Listed are 11 crystals of space group I-4m2 that contain oxygen with their volume per atom, static permittivity, shear modulus and band gap, as calculated with PBEsol in VASP.

| crystal | volume per atom (Å³) | static relative permittivity | shear modulus (GPa) | band gap (eV) |
|---|---|---|---|---|
| LuNbSi2O8 | 10.731 | 14 | 103.12 | 2.84 |
| ScTaSiGeO8 | 10.806 | 15 | 97.24 | 3.81 |
| TiSiO4 | 10.062 | 14 | 93.99 | 2.13 |
| ThHfSi2O8 | 12.018 | 13 | 77.67 | 4.69 |
| Sc2AsPO8 | 11.052 | 13 | 75.58 | 4.12 |
| YScP2O8 | 11.186 | 11 | 71.23 | 4.35 |
| Lu2AsPO8 | 11.810 | 10 | 70.57 | 4.19 |
| LaNbGe2O8 | 12.635 | 20 | 63.27 | 2.52 |
| ZrGeO4 | 12.457 | 13 | 54.61 | 3.07 |
| LuYV2O8 | 12.922 | 12 | 52.74 | 2.88 |
| LaYP2O8 | 12.745 | 10 | 47.40 | 5.55 |

The highest shear modulus, 103.12 GPa, belongs to LuNbSi2O8, the lowest, 47.40 GPa, to LaYP2O8. In most cases the shear modulus is lower where the volume per atom is larger. Although the volume per atom of ThHfSi2O8 is larger than that of YScP2O8 (12.018 Å³ against 11.186 Å³), its shear modulus is higher (77.67 GPa against 71.23 GPa). Crystals that contain silicon, 4 in number, average a shear modulus of 93.00 GPa, the others 62.20 GPa. PBEsol usually gives band gaps smaller than those measured.